**Volume per atom, net spin moment per atom and band gap on the k-point mesh computed for crystals of space group R-3**

I calculated the volume per atom, net spin moment per atom and band gap on the k-point mesh of 18 crystals of space group R-3 with PBE+U, using VASP 6.6.1, and the values are collected in the table below. Gaps under 0.1 eV are given as zero.

```
crystal     volume per atom (Å³)  net moment per atom (μB)  gap on the k-point mesh (eV)
CoAg3F6                     15.8                       0.4                          0.00
NaCr8O13                    11.2                       1.0                          0.00
Mn7ZnO12                    10.4                       1.4                          0.00
V7MnO12                     10.6                       0.9                          0.00
Li6VCuF12                   11.0                       0.0                          0.00
Cr7PtO12                    10.1                       1.0                          0.00
VMn6AgO12                   10.6                       1.2                          0.18
MgCrB2O6                     9.1                       0.2                          0.43
V4Fe3AgO12                  10.5                       0.8                          0.61
BaMn2Bi2O8                  18.2                       0.0                          0.86
Na6Li2CrO6                  11.8                       0.1                          0.97
MnAgF3                      15.5                       0.0                          1.49
Mn3NiO7                     11.3                       0.6                          1.67
SrV2Co2O8                   12.7                       0.0                          2.44
CoSiO3                       9.2                       0.0                          2.79
KNiAsO4                     15.3                       0.0                          3.14
V2Ni2PbO8                   12.6                       0.0                          3.17
CaV2Ni2O8                   11.9                       0.0                          3.25
```

As far as I can see, band gap on the k-point mesh tends to drop as net spin moment per atom rises in this set. Compare Mn3NiO7 with Li6VCuF12. The net spin moment per atom of Mn3NiO7 is 0.6 μB, that of Li6VCuF12 0.0 μB, but the band gap on the k-point mesh of Mn3NiO7, 1.67 eV, is larger than that of Li6VCuF12, 0.00 eV. Among the 4 crystals that contain nickel, the mean band gap on the k-point mesh is 2.81 eV, compared with 0.70 eV for the remaining ones.